**Point defects in crystals that contain silicon: distance to the site's neighbours and change in volume per atom**

The following table holds calculated distance to the site's neighbours and change in volume per atom for 11 point defects in crystals that contain silicon. UPET was used with PET-OMAD-S for all of them.

| crystal | crystal structure | defect | mean distance to neighbours (Å) | change in volume (%) |
|---|---|---|---|---|
| Si3Ge5 | P3m1 | 16.7% Sb | 2.68 | 5.02 |
| Co3NiSi4 | R3 | 25% Al | 2.55 | 2.29 |
| Si2GeSnO8 | Immm | 16.7% Al | 1.91 | 1.30 |
| TaNbSi2 | Pmm2 | 25% Ga | 2.86 | 0.99 |
| SiSn | R3m | Ge-doped, cell of 30 atoms | 2.64 | 0.39 |
| VCoSi | half-Heusler | As-doped, cell of 24 atoms | 2.35 | 0.38 |
| Li15Si4 | I-43d | Ge-doped, cell of 38 atoms | 2.74 | 0.25 |
| Si | I4_1/amd | As-doped, −0.8% biaxial strain in the (001) plane, cell of 32 atoms | 2.42 | 0.20 |
| TiNbSiGe | Pmmm | 25% Ta | 2.83 | -0.03 |
| Si4Ge3Sn3 | R3m | 8.33% P | 2.50 | -0.04 |
| Si5Sn3 | P3m1 | 8.33% Al | 2.47 | -1.30 |

The largest change in volume per atom in the table belongs to Si3Ge5 with 16.7% Sb, at 5.02 %. The smallest belongs to Si5Sn3 with 8.33% Al, at -1.30 %. In this table the distance to the site's neighbours and the change in volume per atom show no clear relation.